## Calculated Debye temperature, Poisson's ratio, longitudinal speed of sound and estimated Vickers hardness of crystals of three elements

The values in the table come from PET-MAD-S 1.6+D3(BJ) calculations in UPET 0.3.1 and give the Debye temperature, Poisson's ratio, longitudinal speed of sound and estimated Vickers hardness of 11 crystals of three elements.

\begin{tabular}{lrrrrr}
\hline
crystal & structure & elastic Debye temperature (K) & Poisson's ratio & longitudinal speed of sound (km/s) & estimated Vickers hardness (GPa) \\
\hline
In4SbAs3 & Amm2 & 212 & 0.319 & 3.818 & 3 \\
In7Sb4P3 & R3m & 219 & 0.308 & 3.895 & 3 \\
Ga2InSb3 & Imm2 & 227 & 0.270 & 3.803 & 4 \\
In6As5P & P3m1 & 242 & 0.306 & 4.156 & 4 \\
Al5Sb4As & I-4 & 294 & 0.269 & 4.776 & 5 \\
GaInAs2 & Amm2 & 275 & 0.270 & 4.329 & 5 \\
Ga4InAs5 & I-4 & 303 & 0.252 & 4.556 & 6 \\
Ga5Sb2P3 & R3m & 330 & 0.251 & 4.930 & 6 \\
AlGa4N5 & R3m & 672 & 0.254 & 7.887 & 17 \\
B2PN & Pmc2\_1 & 1274 & 0.152 & 12.470 & 31 \\
B2PN & P-4m2 & 1278 & 0.165 & 12.586 & 31 \\
\hline
\end{tabular}

In4SbAs3 has the highest Poisson's ratio in the table, 0.319, and B2PN (Pmc2_1) has the lowest, 0.152. The estimated Vickers hardness and the Poisson's ratio largely run against each other: a higher estimated Vickers hardness usually comes with a lower Poisson's ratio. Compared with Ga5Sb2P3, AlGa4N5 has a higher estimated Vickers hardness, 17 GPa against 6 GPa, but a Poisson's ratio that is higher, 0.254 against 0.251. The mean Poisson's ratio is 0.190 among the 3 crystals that contain nitrogen and 0.281 among the others.